For 13 crystals of 5 elements we compute the band gaps with GLLB-SC, using GPAW, and collect the results in the table below. All structures enter these calculations after a prior relaxation with PBE. We derive the mean atomic mass from the formula alone, not from the calculations.

| crystal | mean atomic mass (u) | band gap (eV) |
|---|---|---|
| Sn2Pb2Te2SeS (Pm) | 127.26 | 0.69 |
| Ge3PbTe2SeS (Pm) | 98.92 | 0.92 |
| Ge6Sn3Te3Se4S2 (Cm) | 86.37 | 0.82 |
| Y3ZnTlAs2P2 (Cmm2) | 83.14 | 1.81 |
| AlGaIn2As2P2 (Pm) | 67.27 | 1.09 |
| Mg2Cd2P2BrCl (C2) | 56.34 | 3.27 |
| Rb4Si2GeCS2 (Cm) | 54.68 | 2.65 |
| NaLiNbSbS6 (R3) | 43.70 | 1.36 |
| ZrHfTiSiO8 (I-4m2) | 39.47 | 6.22 |
| ScAlGaInN4 (Cm) | 39.06 | 3.10 |
| Mg3Si2Ge2SnN8 (P1) | 31.57 | 3.19 |
| MgZnSiGeO6 (R3) | 28.64 | 5.76 |
| RbBe2BO3F2 (R32) | 22.26 | 10.77 |

On the whole, the band gap falls as the mean atomic mass rises, although the trend admits exceptions. One exception concerns Mg2Cd2P2BrCl and NaLiNbSbS6: Mg2Cd2P2BrCl has the higher mean atomic mass, 56.34 u compared with 43.70 u, but its band gap, 3.27 eV, is larger than the 1.36 eV of NaLiNbSbS6. Likewise, ZrHfTiSiO8 reaches a higher mean atomic mass than Mg3Si2Ge2SnN8 (39.47 u versus 31.57 u) and still has a larger band gap, with 6.22 eV against 3.19 eV. Averaged over the 3 crystals that contain oxygen, the band gap is 7.58 eV. For the rest of the table it is 1.89 eV. For the band gap, RbBe2BO3F2 marks the upper end of the table at 10.77 eV, and Sn2Pb2Te2SeS marks the lower end at 0.69 eV. Not every crystal in this set is known to be makeable, since calculations of this kind do not decide the question. Some exist only on paper.